Calculated mean nearest-neighbour distance and surface energy of films that contain silicon

We compute the mean nearest-neighbour distance and surface energy of 9 films that contain silicon with MACE-MPA-0, using MACE, and collect the results in the table below.

```
crystal          crystal structure    film  mean nearest-neighbour distance (Å)  surface energy (J/m²)
SiO2(110)                   rutile  14.8 Å                                 1.76                   1.02
NiRuSi4(101)                P4/mmm  12.7 Å                                 2.33                   1.05
Pt2Si3(0001)              P6_3/mmc  18.1 Å                                 2.44                   1.31
CoCuSi2(010)                Pmc2_1   5.6 Å                                 2.29                   1.39
CoNi2Si6(10-10)              P-3m1  13.0 Å                                 2.30                   1.43
TiSiGe(001)                   C2/c  10.9 Å                                 2.57                   1.48
ZrNiSi2(010)                Pmn2_1  11.4 Å                                 2.44                   1.96
VSiC2(11-20)                  P3m1   4.7 Å                                 1.85                   2.05
MnCoSi(001)                   Pnma  13.6 Å                                 2.33                   2.22
```

The largest mean nearest-neighbour distance belongs to TiSiGe(001) (2.57 Å) and the smallest mean nearest-neighbour distance to SiO2(110) (1.76 Å). We find no clear trend linking the surface energy to the mean nearest-neighbour distance across these crystals.